A table of point defects in crystals that contain oxygen with their distance to the site's neighbours and change in volume per atom

We start from a table of 6 point defects in crystals that contain oxygen. The columns give the distance to the site's neighbours and change in volume per atom, which were obtained from MACE-MPA-0 calculations run in MACE 0.3.16.

```
crystal    crystal structure                                                              defect  mean distance to neighbours (Å)  change in volume (%)
Al2SiGeO7                 Cm                                                             14.3% F                           1.6822                26.618
TiSiO4                 F-43m                                                               25% F                           1.9248                 8.684
ZnO                 wurtzite                                           N-doped, cell of 36 atoms                           1.9283                -0.071
BaTiO3                  Cmm2  N-doped, +2.4% biaxial strain in the (110) plane, cell of 30 atoms                           1.9484                 0.261
La2SiO5               P2_1/c                                          Sb-doped, cell of 32 atoms                           2.0244                 2.803
BiVO4                 I4_1/a                                          Hf-doped, cell of 24 atoms                           2.2530                -4.656
```

If we sort by distance to the site's neighbours, Hf-doped BiVO4 comes out on top with 2.2530 Å and Al2SiGeO7 with 14.3% F ends up last with 1.6822 Å. Now compare change in volume per atom with distance to the site's neighbours. On the whole, the crystals with a larger change in volume per atom are the ones whose distance to the site's neighbours is smaller. A departure from this is found for Sb-doped La2SiO5 and N-doped ZnO. Although the change in volume per atom of Sb-doped La2SiO5 is larger (2.803 % versus -0.071 %), its distance to the site's neighbours is larger (2.0244 Å versus 1.9283 Å). Splitting the table helps here. The 3 crystals that contain silicon average 1.8771 Å in distance to the site's neighbours, while the rest average 2.0432 Å.